# Elastic constant C12, elastic constant C11 and Young's modulus of crystals of space group I-42d, calculated

The table below lists elastic constant C12, elastic constant C11 and Young's modulus for 12 crystals of space group I-42d. All values were calculated with MACE-MPA-0 in MACE.

| crystal | C12 (GPa) | C11 (GPa) | Young's modulus (GPa) |
|---|---|---|---|
| CoCl2 | 0.72 | 12 | 10.8 |
| ZnCl2 | 0.86 | 13 | 11.6 |
| GeSe2 | 2.70 | 33 | 27.7 |
| SnO2 | 5.39 | 44 | 24.5 |
| GeO2 | -9.22 | 63 | 46.8 |
| AgGaS2 | 52.75 | 73 | 50.9 |
| AlAgS2 | 55.15 | 77 | 49.5 |
| CuSnP2 | 52.64 | 80 | 61.5 |
| MgGeAs2 | 52.85 | 81 | 53.6 |
| SiO2 | -40.70 | 89 | 64.4 |
| Ga2SiS | 52.76 | 100 | 71.4 |
| B2CS | 121.45 | 321 | 307.1 |

In most cases, a higher elastic constant C11 goes with a higher Young's modulus. SnO2 and GeSe2 do not fit. With 44 GPa against 33 GPa, SnO2 has the higher elastic constant C11. Its Young's modulus, 24.5 GPa, is nonetheless lower than that of GeSe2, 27.7 GPa. B2CS has the highest Young's modulus in the table, at 307.1 GPa. CoCl2 has the lowest, at 10.8 GPa.